The table lists density, formation energy and volume per atom for 15 crystals of space group P6_3/mmc. All values were calculated with PET-OMAD-S in UPET.

```
crystal   density (g/cm³)  formation energy (eV/atom)  volume per atom (Å³)
Sc2Si                3.57                     -0.6330                 18.31
Nb2AlC               6.51                     -0.5754                 14.34
CaHCl                2.58                     -1.5242                 16.45
VN                   6.44                     -1.3533                  8.37
CsLiS                3.61                     -1.1702                 26.33
BaLiAs               4.58                     -0.9814                 26.46
Ba3AgN               5.26                     -0.3036                 33.72
Ru3W                14.59                     -0.0828                 13.86
Sn2SN2               6.64                      0.1083                 14.87
Ag3Au               12.95                     -0.0318                 16.69
Nb2PC                7.12                     -0.8829                 13.34
Ti3Ga                5.63                     -0.3511                 15.72
Zr3Al3C5             5.21                     -0.6022                 12.01
Au2Ge               14.72                      0.0707                 17.54
ScInS2               4.33                     -1.3592                 21.44
```

The table shows a tendency: a higher formation energy goes mostly with a higher density. The tendency does not always hold. For Ba3AgN, the formation energy is higher than for Nb2PC (-0.3036 eV/atom against -0.8829 eV/atom), and still its density is lower (5.26 g/cm³ against 7.12 g/cm³).